**Computed substitution energy and maximum gap near the Fermi level of silicon-doped crystals**

Using VASP 6.6.1 at the PBE level, we obtain the substitution energy and maximum gap near the Fermi level of 8 silicon-doped crystals, listed in the table.

```
crystal     crystal structure                      defect  substitution energy (eV)  max. gap near the Fermi level (eV)
GaAs              zinc blende  Si-doped, cell of 32 atoms                     1.225                                 0.2
GaInAsP            I2_12_12_1  Si-doped, cell of 32 atoms                     1.452                                 0.3
Al6SbAs4P                P3m1  Si-doped, cell of 48 atoms                     1.746                                 0.7
Cs2AgBiCl6              Fm-3m  Si-doped, cell of 40 atoms                     1.352                                 1.6
AlGa5N6                    Cm  Si-doped, cell of 48 atoms                     0.021                                 2.1
AlGa3O6                    Cm  Si-doped, cell of 30 atoms                    -0.706                                 2.4
PbF2                 fluorite  Si-doped, cell of 24 atoms                     1.061                                 2.9
Al2O3                     R3m  Si-doped, cell of 35 atoms                     4.084                                 3.7
```

We find no clear connection between the substitution energy and the maximum gap near the Fermi level here. Averaging over the 4 crystals that contain gallium, we obtain a substitution energy of 0.498 eV. The remaining crystals average 2.061 eV. Si-doped Al2O3 has the highest substitution energy in the table (4.084 eV), and Si-doped AlGa3O6 has the lowest substitution energy (-0.706 eV).

We treat all defects as neutral and compute their energies for atoms exchanged with the pure elements.